# Carbon interstitials: maximum shift of a host atom, density of states near the Fermi level and defect formation energy

Each row holds one of 12 carbon interstitials, together with its maximum shift of a host atom, density of states near the Fermi level and defect formation energy. The values come from r2SCAN calculations run in VASP.

| crystal | crystal structure | defect | max. shift of a host atom (Å) | DOS within 0.4 eV of the Fermi level (states/eV per atom) | defect formation energy (eV) |
|---|---|---|---|---|---|
| TiB2 | P6/mmm | C interstitial, cell of 25 atoms | 0.14 | 0.174 | 6.3 |
| Hf3CN2 | P2_1/m | C interstitial, cell of 25 atoms | 1.30 | 0.205 | 4.3 |
| TaNbIn2N4 | P-6m2 | C interstitial, cell of 33 atoms | 0.70 | 0.076 | 4.0 |
| TaW3Si8 | P4/mmm | C interstitial, cell of 25 atoms | 0.24 | 0.238 | 4.0 |
| Cd | hcp | C interstitial, cell of 37 atoms | 0.22 | 0.301 | 4.0 |
| HfTiCN | P4/mmm | C interstitial, cell of 33 atoms | 0.33 | 0.280 | 4.0 |
| Nb6C5N | P-31m | C interstitial, cell of 37 atoms | 0.35 | 0.375 | 3.8 |
| TaNbVC3 | P3m1 | C interstitial, cell of 25 atoms | 0.47 | 0.387 | 3.6 |
| Si4GeC | P3m1 | C interstitial, cell of 25 atoms | 0.64 | 0.186 | 2.6 |
| ZrTiH4 | C2/m | C interstitial, cell of 25 atoms | 0.16 | 0.352 | 1.6 |
| AlNi3 | Cu3Au type | C interstitial, cell of 33 atoms | 0.07 | 0.650 | 0.1 |
| V2H | I4_1/amd | C interstitial, cell of 25 atoms | 1.84 | 0.525 | -0.7 |

- Across the table, a lower density of states near the Fermi level is mostly found in crystals whose defect formation energy is higher.
- Against this tendency, the C interstitial in Cd has a higher defect formation energy than the C interstitial in Si4GeC (4.0 eV against 2.6 eV) but a higher density of states near the Fermi level (0.301 states/eV per atom against 0.186 states/eV per atom).
- The C interstitial in Hf3CN2 and the C interstitial in TaNbIn2N4 form a further exception. The defect formation energy of the C interstitial in Hf3CN2, 4.3 eV, is higher than the 4.0 eV of the C interstitial in TaNbIn2N4, whereas the density of states near the Fermi level of the C interstitial in Hf3CN2, 0.205 states/eV per atom, is higher than the 0.076 states/eV per atom of the C interstitial in TaNbIn2N4.

All defects are taken as neutral. Their energies refer to exchange of atoms with the pure elements.